The table lists volume per atom and band gap for 11 crystals that contain fluorine, calculated with PBE in GPAW. The mean atomic mass requires no calculation, only the formula.

| crystal | volume per atom (Å³) | mean atomic mass (u) | band gap (eV) |
|---|---|---|---|
| NaF (P6_3/mmc) | 15.60 | 21.0 | 5.5 |
| K2NiF4 (I4/mmm) | 15.74 | 30.4 | 1.7 |
| Ca3CdF8 (Cmmm) | 13.90 | 32.1 | 5.1 |
| SrCaF4 (P4/mmm) | 15.37 | 33.9 | 6.8 |
| NaSbF4 (R-3m) | 14.76 | 36.8 | 3.6 |
| K2PdF4 (I4/mmm) | 17.93 | 37.2 | 0.0 |
| RbNbF3 (cubic perovskite) | 16.53 | 47.1 | 0.0 |
| Rb2WCl2F4 (P4/mmm) | 22.72 | 55.7 | 0.0 |
| Na2ScTe2F (Cmmm) | 25.88 | 60.9 | 0.3 |
| Cs2NaBiF6 (Fm-3m) | 20.36 | 61.2 | 5.0 |
| Hf2SeSF4 (P4/mmm) | 21.73 | 68.0 | 1.2 |

As the volume per atom rises, the band gap mostly falls. Hf2SeSF4 is an exception: its volume per atom is larger than that of RbNbF3 (21.73 Å³ against 16.53 Å³), yet its band gap is larger (1.2 eV against 0.0 eV).

NaF and NaSbF4 also depart from the tendency: the volume per atom of NaF is larger (15.60 Å³ against 14.76 Å³), but its band gap is larger (5.5 eV against 3.6 eV). For NaF the volume per atom is 15.60 Å³ and the band gap 5.5 eV, for K2NiF4 they are 15.74 Å³ and 1.7 eV. Similar volume per atom, clearly different band gap.